Current results on formation energy and volume per atom for crystals of space group P3m1 that contain antimony

This report covers 8 crystals of space group P3m1 that contain antimony. For each of them I calculated the formation energy and volume per atom with PBE in VASP 6.6.1, and the table gives the values.

```
crystal	formation energy (eV/atom)	volume per atom (Å³)
AlBSbP	-0.08	19.81
AlGa4In3Sb8	-0.11	32.45
Al3GaIn2Sb6	-0.12	32.22
Al4GaInSb6	-0.14	31.18
Al3Ga3Sb5P	-0.16	28.60
Al4Ga4Sb5As3	-0.22	27.64
Al4SbAs2P	-0.39	24.38
Cs3BiSbBr9	-1.33	41.52
```

I looked for a trend between formation energy and volume per atom but found none that is clear in these data. AlBSbP comes out with the highest formation energy in the table, -0.08 eV/atom, while the lowest formation energy, -1.33 eV/atom, belongs to Cs3BiSbBr9. Averaged over the 5 crystals that contain gallium, the formation energy is -0.15 eV/atom. For the rest it is -0.60 eV/atom. These results do not establish that all of the crystals can be made. Some of them exist so far only on paper.